**Crystals that contain sulfur: calculated effective hole mass and mean nearest-neighbour distance**

Below are 16 crystals that contain sulfur with their effective hole mass and mean nearest-neighbour distance, as calculated using VASP with LAK.

```json
[
  {"crystal": "Cd6Te3Se2S", "structure": "P3m1", "hole mass (mₑ)": 0.289, "mean nearest-neighbour distance (Å)": 2.739},
  {"crystal": "Zn2Hg2SeS3", "structure": "P3m1", "hole mass (mₑ)": 0.301, "mean nearest-neighbour distance (Å)": 2.480},
  {"crystal": "ScTlS2", "structure": "P6_3/mmc", "hole mass (mₑ)": 0.417, "mean nearest-neighbour distance (Å)": 2.790},
  {"crystal": "MgZn2SeS2", "structure": "P3m1", "hole mass (mₑ)": 0.459, "mean nearest-neighbour distance (Å)": 2.410},
  {"crystal": "Mg4Te3S", "structure": "Cm", "hole mass (mₑ)": 0.572, "mean nearest-neighbour distance (Å)": 2.644},
  {"crystal": "KLaTeS", "structure": "R3m", "hole mass (mₑ)": 0.710, "mean nearest-neighbour distance (Å)": 3.141},
  {"crystal": "GaCuS2", "structure": "P3m1", "hole mass (mₑ)": 0.875, "mean nearest-neighbour distance (Å)": 2.326},
  {"crystal": "HfTiS4", "structure": "I-4m2", "hole mass (mₑ)": 0.976, "mean nearest-neighbour distance (Å)": 2.452},
  {"crystal": "Mg5SeS4", "structure": "I-4m2", "hole mass (mₑ)": 1.074, "mean nearest-neighbour distance (Å)": 2.467},
  {"crystal": "AlAgSeS", "structure": "I2_12_12_1", "hole mass (mₑ)": 1.163, "mean nearest-neighbour distance (Å)": 2.402},
  {"crystal": "NaAgS", "structure": "I4/mmm", "hole mass (mₑ)": 1.195, "mean nearest-neighbour distance (Å)": 2.508},
  {"crystal": "BiPS4", "structure": "Cmcm", "hole mass (mₑ)": 1.291, "mean nearest-neighbour distance (Å)": 2.135},
  {"crystal": "K3SbS4", "structure": "I-43m", "hole mass (mₑ)": 1.608, "mean nearest-neighbour distance (Å)": 2.664},
  {"crystal": "Li2VCuS4", "structure": "P-42m", "hole mass (mₑ)": 1.805, "mean nearest-neighbour distance (Å)": 2.266},
  {"crystal": "Li3VS4", "structure": "P-43m", "hole mass (mₑ)": 1.875, "mean nearest-neighbour distance (Å)": 2.271},
  {"crystal": "PbSO3", "structure": "P2_1/m", "hole mass (mₑ)": 3.100, "mean nearest-neighbour distance (Å)": 1.745}
]
```

As a general tendency, a larger effective hole mass goes with a smaller mean nearest-neighbour distance in this table. Compare K3SbS4 with MgZn2SeS2. The effective hole mass of K3SbS4 is larger (1.608 mₑ against 0.459 mₑ), yet its mean nearest-neighbour distance (2.664 Å) is larger than that of MgZn2SeS2 (2.410 Å). The same break in the pattern appears for KLaTeS and Zn2Hg2SeS3. KLaTeS's effective hole mass is larger, at 0.710 mₑ against 0.301 mₑ, whereas KLaTeS's mean nearest-neighbour distance is larger, at 3.141 Å against 2.480 Å. Effective hole mass ranges from 0.289 mₑ for Cd6Te3Se2S up to 3.100 mₑ for PbSO3.